For 8 crystals of space group P-3m1 that contain sulfur we calculated the formation energy and lattice parameter a with PBEsol in CP2K 2026.2. The values are set out in the following table. Mean atomic masses are taken from the formulae rather than from the calculations.

```
crystal    formation energy (eV/atom)  mean atomic mass (u)  a (Å)
SnPb2S3                       -0.5813                   105   4.20
CdPb2S3                       -0.5908                   104   4.11
Al2GaInS6                     -0.7678                    43   3.90
Ge3SeS2                       -0.3396                    60   3.87
Hf2P2S                        -0.9355                    90   3.84
Hf2SN2                        -2.0609                    83   3.54
LiTiS2                        -1.5540                    30   3.40
Nb4BCS2                       -0.9625                    57   3.31
```

At the top of the range for lattice parameter a is SnPb2S3, with 4.20 Å. At the bottom is Nb4BCS2, with 3.31 Å. A larger lattice parameter a tends to go with a higher formation energy, although not in every case. This does not hold for every pair. CdPb2S3 has the larger lattice parameter a (4.11 Å against 3.87 Å for Ge3SeS2), yet its formation energy is lower: -0.5908 eV/atom against -0.3396 eV/atom. Another departure from the trend is seen with Hf2SN2 and Nb4BCS2. The lattice parameter a of Hf2SN2 is larger than that of Nb4BCS2 (3.54 Å against 3.31 Å), but the formation energy of Hf2SN2 is lower, at -2.0609 eV/atom compared with -0.9625 eV/atom.